## Crystals that contain nitrogen: calculated volume per atom and density

We calculated the volume per atom and density of 8 crystals that contain nitrogen with PBE+D3(BJ) in VASP 6.6.1. The results are collected in the table below. Only the mean atomic mass does not come from the calculations. It is computed from the formula.

```
crystal  structure  volume per atom (Å³)  mean atomic mass (u)  density (g/cm³)
H2CNO       P2_1/c                   8.9                     9              1.6
AlN       wurtzite                  10.4                    20              3.3
Si3N4         P6_3                  10.4                    20              3.2
H4BrN        P-43m                  10.5                    16              2.6
TaN      NiAs type                  10.7                    97             15.1
ZrN      rock salt                  11.8                    53              7.4
GaN         P4/nmm                  12.1                    42              5.7
TiNCl         Pmmn                  16.5                    32              3.3
```

TiNCl has the largest volume per atom, 16.5 Å³. H2CNO has the smallest, 8.9 Å³. The mean atomic mass and the volume per atom tend to rise together: a higher mean atomic mass usually goes with a larger volume per atom. TaN and TiNCl do not follow this tendency. TaN has the higher mean atomic mass (97 u against 32 u), but its volume per atom is smaller (10.7 Å³ against 16.5 Å³).